Here we list work function and density of states near the Fermi level for 8 films with (010) faces. The calculations used LDA and were run in CP2K.

| crystal | crystal structure | film | work function (eV) | DOS within 0.2 eV of the Fermi level (states/eV per atom) |
|---|---|---|---|---|
| TiO(010) | C2/m | 4.1 Å | 2.877 | 0.501 |
| TiSi(010) | Cmmm | 12.4 Å | 3.833 | 0.666 |
| ZrTiSi2(010) | Pmc2_1 | 5.1 Å | 4.182 | 1.128 |
| Ti5Al2Si3(010) | – | 9 Å, Al at the surface | 4.300 | 0.819 |
| NiSn(010) | Pnma | 9.5 Å | 4.742 | 0.535 |
| NiSb2(010) | Pnnm | 9.6 Å | 4.759 | 0.533 |
| Cu2GeSe3(010) | Imm2 | 11.7 Å | 4.821 | 0.118 |
| TiMo(010) | Cmmm | 6.9 Å | 5.133 | 1.075 |

Knowing the density of states near the Fermi level of a crystal here does not help predict its work function. The work function is largest for TiMo(010) and smallest for TiO(010). The values are 5.133 eV and 2.877 eV.